For 10 crystals that contain silicon, the table reports degree of spin polarisation near the Fermi level and net spin moment per atom. All entries come from PW91 calculations run in FLEUR MaX-R8.1. All crystal structures had been relaxed with PBEsol before these calculations.

```
crystal,structure,degree of spin polarisation (%),net moment per atom (μB)
TiMnSi2,Pmn2_1,47.4,0.23
HfMnSi2,Pmn2_1,50.9,0.25
CoSi,CsCl type,55.2,0.26
HfCoSi,half-Heusler,26.9,0.27
AgRu3Si2,P6/mmm,20.5,0.35
MnSi,P2_13,41.5,0.45
NdNi2Si2,I4/mmm,74.6,0.68
Nd2NiSi3,P-6m2,84.3,1.10
MnCo2Si,Heusler,99.7,1.25
Fe3Si,Pm-3n,0.7,1.50
```

In this set, knowing the net spin moment per atom of a crystal says little about its degree of spin polarisation near the Fermi level. Fe3Si has the largest net spin moment per atom in the table, at 1.50 μB, and TiMnSi2 the smallest, at 0.23 μB.